## Crystals that contain zinc: density and volume per atom

I calculated the density and volume per atom of 14 crystals that contain zinc with PBE in VASP, and the table below lists the results. The mean atomic mass is fixed by the formula, so it is not part of the calculated results.

| crystal | density (g/cm³) | volume per atom (Å³) | mean atomic mass (u) |
|---|---|---|---|
| Zn2CdSeS2 (P4/mmm) | 4.52 | 23.6 | 64.38 |
| ZnBe3Se4 (Cm) | 4.48 | 18.9 | 51.04 |
| Zr2ZnN2 (P4/mmm) | 6.03 | 15.2 | 55.17 |
| Zn2Se (P6/mmm) | 5.93 | 19.6 | 69.91 |
| ZnCd2Se3 (I-4m2) | 5.29 | 27.6 | 87.85 |
| ZnPb2N2 (I4/mmm) | 8.73 | 19.3 | 101.56 |
| ZnCd3Se2S2 (Pmn2_1) | 4.93 | 26.3 | 78.08 |
| ZnGeO2 (P-4m2) | 4.87 | 14.5 | 42.50 |
| ZnBe2Se3 (P-4m2) | 3.88 | 22.9 | 53.39 |
| Zn2O5 (P-3m1) | 4.25 | 11.8 | 30.11 |
| Zn5BeSe6 (P31m) | 5.00 | 22.4 | 67.48 |
| ZnSe3 (I4/mmm) | 5.98 | 21.0 | 75.57 |
| ZnSn4N (F-43m) | 5.89 | 26.1 | 92.37 |
| Zn3Al (P-1) | 5.75 | 16.1 | 55.78 |

Where the volume per atom is larger, the mean atomic mass is usually higher too. The rule is not strict. I note Zn2CdSeS2 as an exception. Against ZnPb2N2, it has the larger volume per atom (23.6 Å³ against 19.3 Å³), while its mean atomic mass is lower (64.38 u against 101.56 u). The volume per atom hardly separates Zn2Se from ZnPb2N2 (19.6 Å³ against 19.3 Å³), while the mean atomic mass does: 69.91 u against 101.56 u.